Crystals of space group Pmm2 that contain nitrogen and their computed formation energy, density and lattice parameter a

I calculated the formation energy, density and lattice parameter a of 10 crystals of space group Pmm2 that contain nitrogen with MACE-MPA-0, using MACE, and put the results in the table below. The mean atomic mass column comes straight from the chemical formula, not from the calculations.

| crystal | mean atomic mass (u) | formation energy (eV/atom) | density (g/cm³) | a (Å) |
|---|---|---|---|---|
| HfTi2NbN4 | 53 | -1.581 | 8.36 | 3.10 |
| YSc3Al2N6 | 30 | -1.525 | 4.51 | 3.13 |
| ZrHf2CrN4 | 70 | -1.436 | 10.35 | 3.18 |
| Sc3Al2InN6 | 32 | -1.254 | 4.98 | 3.11 |
| Ti2BrN | 47 | -0.807 | 5.47 | 2.98 |
| TaMoN2 | 76 | -0.695 | 12.08 | 2.88 |
| TaCrN2 | 65 | -0.691 | 11.18 | 2.81 |
| TiNbCN | 42 | -0.687 | 6.37 | 2.79 |
| TaWN2 | 98 | -0.647 | 15.81 | 2.88 |
| Mo2AsN | 70 | -0.090 | 8.87 | 2.91 |

I see a tendency for a higher formation energy to come with a smaller lattice parameter a, with a few entries that don't follow it. One case that doesn't fit is Mo2AsN compared with TaCrN2. The formation energy of Mo2AsN is -0.090 eV/atom and that of TaCrN2 is -0.691 eV/atom, but the lattice parameter a of Mo2AsN (2.91 Å) is larger than the 2.81 Å of TaCrN2. Averaged over the 3 crystals that contain tantalum, the lattice parameter a is 2.86 Å. For the rest it is 3.03 Å.